Volume per atom and density of crystals that contain caesium

The volume per atom and density shown here for 12 crystals that contain caesium were obtained by calculation, with SevenNet-l3i5 as the method and SevenNet as the program. The mean atomic mass is not a calculated result. It follows directly from the formula. Whether all of these crystals can be made is not something such calculations reveal. Some of them exist only on paper.

```
crystal,mean atomic mass (u),volume per atom (Å³),density (g/cm³)
CsLuBr2Cl2 (R3m),90,34.8,4.3
Cs2CuF4 (I4/mmm),58,19.8,4.8
CsCdH3 (cubic perovskite),50,16.3,5.1
CsAlSiO4 (C2),36,17.0,3.5
CsKSn2Br6 (P4/mmm),89,40.3,3.7
CsCuO (I4/mmm),71,25.5,4.6
CsGeCl3 (R3m),62,34.7,3.0
CsPbCl3 (cubic perovskite),89,37.8,3.9
CsMgI3 (P6_3/mmc),108,44.1,4.0
CsBiTeSe (Pmm2),137,53.2,4.3
Cs2AuPtF6 (Fm-3m),77,19.4,6.6
CsLiTa2O6 (R3m),60,13.7,7.2
```

The volume per atom spans from 13.7 Å³ for CsLiTa2O6 up to 53.2 Å³ for CsBiTeSe. If we compare the volume per atom with the mean atomic mass, we find that the two rise together for the most part. CsAlSiO4 does not fit this tendency: its volume per atom is larger than that of CsLiTa2O6 (17.0 Å³ against 13.7 Å³), yet its mean atomic mass is lower (36 u against 60 u).